### Table: densities of states near the Fermi level for crystals of three elements

We calculate densities of states near the Fermi level for 10 crystals of three elements with rSCAN, using GPAW 26.7.0, and list them below. The geometries are those relaxed beforehand with PBEsol. Unlike the other values, the mean atomic mass follows directly from the formula.

| crystal | mean atomic mass (u) | DOS within 0.2 eV of the Fermi level (states/eV per atom) |
|---|---|---|
| AgSiB (P6_3/mmc) | 48.9 | 0.14 |
| TiVSi4 (Amm2) | 35.2 | 0.44 |
| InBAs2 (R3m) | 68.9 | 0.08 |
| LiFeP (P4/nmm) | 31.3 | 0.48 |
| BaLu2Ta (P-6m2) | 167.1 | 1.22 |
| Zr4AlSn (P-6m2) | 85.1 | 0.78 |
| Fe2TeSe (P-6m2) | 79.6 | 0.82 |
| Zr4AlIn (P-6m2) | 84.4 | 0.93 |
| MnFeB8 (P2/m) | 19.7 | 0.16 |
| SrFe2As2 (I4/mmm) | 69.8 | 0.54 |

At the top in density of states near the Fermi level stands BaLu2Ta with 1.22 states/eV per atom, at the bottom InBAs2 with 0.08 states/eV per atom. As a rule, where the density of states near the Fermi level is higher, the mean atomic mass is higher too. Not every pair follows the rule. The density of states near the Fermi level of LiFeP is higher than that of InBAs2, 0.48 states/eV per atom against 0.08 states/eV per atom, yet its mean atomic mass, 31.3 u, is lower than that of InBAs2, 68.9 u. Crystals that contain boron (3 in the table) average 0.13 states/eV per atom in density of states near the Fermi level, against 0.74 states/eV per atom for the others.